### Table of shear modulus, Fermi velocity and band gap for crystals that contain aluminium

This table collects calculated values of shear modulus, Fermi velocity and band gap for 8 crystals that contain aluminium. The calculations used LDA as implemented in the unnamed plane-wave code. No calculation enters the mean atomic mass. It is derived from the formula of each crystal.

| crystal | shear modulus (GPa) | mean Fermi velocity (×10⁵ m/s) | mean atomic mass (u) | band gap (eV) |
|---|---|---|---|---|
| Al3Co (P4/mmm) | 32.5 | 5.8 | 35 | 0.00 |
| Sc2AlCo (P4/mmm) | 42.8 | 3.5 | 44 | 0.00 |
| Ti2AlMo (Heusler) | 45.8 | 3.2 | 55 | 0.00 |
| MnAlNiRh (Pmmm) | 74.6 | 4.4 | 61 | 0.00 |
| AlRu2Mo (Heusler) | 100.3 | 2.6 | 81 | 0.00 |
| MnAlNiIr (Pmmm) | 84.4 | 3.7 | 83 | 0.00 |
| MnAlNiAu (Pmmm) | 73.8 | 2.2 | 84 | 0.00 |
| AlOs2Mo (Heusler) | 124.2 | 3.7 | 126 | 0.00 |

On the whole, the crystals with the higher mean atomic mass are also those with the higher shear modulus. MnAlNiAu and AlRu2Mo form an exception. The mean atomic mass of MnAlNiAu (84 u) is higher than that of AlRu2Mo (81 u). Even so, the shear modulus of MnAlNiAu (73.8 GPa) is lower than that of AlRu2Mo (100.3 GPa).